# Crystals that contain titanium compared by densities of states near the Fermi level

Below are 8 crystals that contain titanium with their densities of states near the Fermi level, as calculated using VASP with PBEsol+SOC. Prior to the calculations, each structure was relaxed with PBEsol. No calculation is behind the mean atomic mass. It is fixed by the formula.

| crystal | DOS within 0.2 eV of the Fermi level (states/eV per atom) | mean atomic mass (u) |
|---|---|---|
| TiTaW2 (Cmm2) | 1.099 | 149.1 |
| TiAlRu6 (Pmm2) | 0.960 | 85.2 |
| TiCoGe (P-62m) | 0.824 | 59.8 |
| Ti2InS4I (P4/mmm) | 0.771 | 58.2 |
| YTi2S4I (P4/mmm) | 0.487 | 55.0 |
| Ti3CoS6 (R-3) | 0.478 | 39.5 |
| Ti3FeS6 (R-3) | 0.497 | 39.2 |
| LaTiAl2O6 (P-3m1) | 0.443 | 33.7 |

Where mean atomic mass is higher, density of states near the Fermi level is usually higher too. One exception: YTi2S4I has the higher mean atomic mass (55.0 u against 39.2 u for Ti3FeS6), yet its density of states near the Fermi level (0.487 states/eV per atom) is lower than that of Ti3FeS6 (0.497 states/eV per atom). Density of states near the Fermi level ranges from 0.443 states/eV per atom for LaTiAl2O6 up to 1.099 states/eV per atom for TiTaW2.